The following table gives the minimum direct gaps for 7 crystals of space group P-3m1. These values come from AM05 calculations carried out in Quantum ESPRESSO 7.5. The geometries entering these calculations had been relaxed with r2SCAN. The column of mean atomic mass is determined by the formula, not by the calculations.

```
crystal,mean atomic mass (u),minimum direct gap (eV)
As2O3,40,1.612
Sb2O3,58,0.739
La2O3,65,3.979
La2SO2,68,3.191
Bi2O3,93,1.563
La2Se2S,94,1.757
La2Te2S,113,1.498
```

Across these crystals, the minimum direct gap does not follow the mean atomic mass in any clear way. Values of the minimum direct gap lie between 0.739 eV, for Sb2O3, and 3.979 eV, for La2O3. In the series As2O3 1.612 eV, Sb2O3 0.739 eV, Bi2O3 1.563 eV, the minimum direct gap does not change in one direction down the group. The 4 crystals that contain lanthanum have a mean minimum direct gap of 2.606 eV, compared with 1.305 eV for the others.